In this experiment 9 point defects in crystals that contain silicon were calculated with PBE in VASP, and their defect formation energy and gap between filled and empty levels are set out below.

| crystal | crystal structure | defect | defect formation energy (eV) | gap between filled and empty levels (eV) |
|---|---|---|---|---|
| Si3Ge2 | R3m | Si vacancy (site 6 of 6), cell of 39 atoms | 2.3 | 0.00 |
| SiGe2 | I-4m2 | Cu interstitial, cell of 31 atoms | 1.5 | 0.00 |
| Si11Ge | P3m1 | Ge interstitial, cell of 37 atoms | 2.8 | 0.00 |
| Si5Ge7 | Cm | Ge vacancy (site 7 of 7), cell of 23 atoms | 2.4 | 0.00 |
| SiC | Imm2 | Cu interstitial, cell of 31 atoms | 2.4 | 0.00 |
| Si3Ge4Sn | Amm2 | Sn vacancy, cell of 31 atoms | 1.8 | 0.00 |
| SiGe2Sn | Cm | Sn-on-Ge antisite (site 2 of 4), cell of 32 atoms | 0.3 | 0.02 |
| SiGe | Imm2 | Si-on-Ge antisite (next to 3 Ge and 1 Si), −1% biaxial strain in the (001) plane, cell of 32 atoms | 0.0 | 0.07 |
| Si3Ge2O10 | Imm2 | Ge-on-Si antisite (site 1 of 2), cell of 30 atoms | 3.5 | 4.23 |

The highest defect formation energy belongs to the Ge-on-Si antisite in Si3Ge2O10 (3.5 eV) and the lowest to the Si-on-Ge antisite in SiGe (0.0 eV). Between defect formation energy and gap between filled and empty levels the table reveals no consistent trend.